The mean nearest-neighbour distance, minimum direct gap and ionisation energy in this table were calculated for 11 films with (100) faces with PBEsol. The calculations were run in Quantum ESPRESSO 7.5.

| crystal | crystal structure | film | mean nearest-neighbour distance (Å) | minimum direct gap (eV) | ionisation energy (eV) |
|---|---|---|---|---|---|
| HfMoO5(100) | Pmn2_1 | 3.8 Å | 1.8530 | 2.737 | 6.794 |
| Mg4ZnO5(100) | C2/m | 4.3 Å | 1.8572 | 0.615 | 4.387 |
| ZrTiO4(100) | C2/m | 12.1 Å | 1.9114 | 3.132 | 7.388 |
| ZnCdO2(100) | Pmn2_1 | 5.1 Å | 1.9619 | 1.022 | 5.807 |
| ZrHfO4(100) | Cmmm | 10.2 Å | 2.0178 | 2.675 | 6.966 |
| LaGaO3(100) | – | 8 Å, O at the surface | 2.0242 | 2.705 | 6.032 |
| La3Ga3S2O7(100) | – | 8 Å, S at the surface | 2.0766 | 1.751 | 6.495 |
| Y2Sc3N5(100) | C2/m | 19.0 Å | 2.2004 | 0.345 | 3.091 |
| Ga3AsP2(100) | Imm2 | 3.9 Å | 2.3102 | 1.863 | 5.460 |
| Cd5TeSe2S2(100) | I-4m2 | 4.3 Å | 2.5190 | 1.582 | 5.382 |
| Pb3Se2S(100) | Immm | 4.3 Å | 2.7475 | 1.800 | 4.808 |

The minimum direct gap is largest for ZrTiO4(100) and smallest for Y2Sc3N5(100), with values of 3.132 eV and 0.345 eV. Where the minimum direct gap is larger, the ionisation energy is mostly higher as well. For Pb3Se2S(100) (minimum direct gap 1.800 eV, ionisation energy 4.808 eV) and ZnCdO2(100) (minimum direct gap 1.022 eV, ionisation energy 5.807 eV), the tendency fails: the larger minimum direct gap belongs to Pb3Se2S(100), yet its ionisation energy is lower.